Calculations with revPBE in ABINIT gave the shear modulus, bulk modulus and mean nearest-neighbour distance listed here for 6 elemental crystals.

| crystal | shear modulus (GPa) | bulk modulus (GPa) | mean nearest-neighbour distance (Å) |
|---|---|---|---|
| W (bcc) | 146.14 | 298 | 2.76 |
| Ba (bcc) | 5.56 | 7 | 4.43 |
| Si (diamond) | 62.48 | 86 | 2.38 |
| Mo (bcc) | 116.50 | 253 | 2.75 |
| C (diamond) | 519.55 | 434 | 1.55 |
| Sr (bcc) | 4.60 | 11 | 4.20 |

For bulk modulus, the extremes were C at 434 GPa and Ba at 7 GPa. A higher shear modulus tended to go with a higher bulk modulus. One exception was Ba: its shear modulus was higher than that of Sr (5.56 GPa against 4.60 GPa), yet its bulk modulus was lower (7 GPa against 11 GPa).